This section reports calculated distance to the site's neighbours and change in volume per atom for 17 point defects in crystals that contain nickel. All values were obtained with PET-MAD-S 1.6 as implemented in UPET.

```
crystal      crystal structure                                            defect  mean distance to neighbours (Å)  change in volume (%)
Ca2NiH4                   Cmmm                        Li-doped, cell of 28 atoms                            2.454                  −1.6
HfTiNi2Sn2              Pmn2_1                        As-doped, cell of 24 atoms                            2.784                  −1.6
Hf6NiSb2                 P-62m                        Ge-doped, cell of 27 atoms                            2.891                  −1.3
Al5Ni2Cu3                   Cm                                          16.7% Co                            2.555                  −0.1
NiPt3Si4                    Pm                        Al-doped, cell of 32 atoms                            2.525                   0.2
Zr3Ni3Sb4                I-43d                        Cu-doped, cell of 40 atoms                            2.698                   0.4
Al4CoNiRu2                R-3m                        Pd-doped, cell of 32 atoms                            2.565                   0.5
Ti2TaNi6Pt3               Pmm2                                          8.33% Cu                            2.660                   0.6
V3Ni                     Pm-3n                        Ti-doped, cell of 32 atoms                            2.722                   0.8
InNi                 CsCl type                        Pb-doped, cell of 32 atoms                            2.732                   1.0
NiMoP                    P-62m                                          16.7% As                            2.300                   1.7
AlNi                 CsCl type                        Hg-doped, cell of 32 atoms                            2.603                   2.0
Ni3S2                      R32    25% Cl, −3% biaxial strain in the (0001) plane                            2.356                   2.2
YNi2B2C                 I4/mmm                                            10% Au                            2.273                   2.6
NiRu                      R-3m  25% Pt, −0.8% biaxial strain in the (0001) plane                            2.589                   3.7
Al3Ni2                    R-3m                                            25% Pd                            2.689                   4.0
CoNiSi4                   R-3m                                            25% Sn                            2.717                  14.8
```

The distance to the site's neighbours and the change in volume per atom do not appear to be related in any systematic way here.